**Maximum gap near the Fermi level and maximum atomic spin moment of point defects in crystals that contain oxygen**

This page collects calculated maximum gap near the Fermi level and maximum atomic spin moment for 7 point defects in crystals that contain oxygen. The calculations were carried out in SIESTA at the AM05 level. All structures had been relaxed beforehand, with PBE.

```
crystal    crystal structure                                                            defect  max. gap near the Fermi level (eV)  max. spin moment of an atom (μB)
HfSiO4                 I-4m2  B-doped, +1% biaxial strain in the (001) plane, cell of 24 atoms                               4.781                              0.19
Al2SiO5                  P-1                        Si vacancy (site 2 of 2), cell of 31 atoms                               4.433                              0.90
Na3VH6O7                  R3                                      Na vacancy, cell of 33 atoms                               3.921                              0.26
Na2TaNbO6                 R3                                      Nb vacancy, cell of 39 atoms                               3.184                              0.80
Al2GaInO6                 R3                                      Ga vacancy, cell of 39 atoms                               2.878                              0.41
MgSeO4                  Cmcm                                         V-doped, cell of 36 atoms                               2.869                              0.19
BaSrZr2O6              I-42m                                                           16.7% N                               2.047                              0.67
```

The maximum atomic spin moment cannot be told from the maximum gap near the Fermi level here, since no clear relation between the two is found.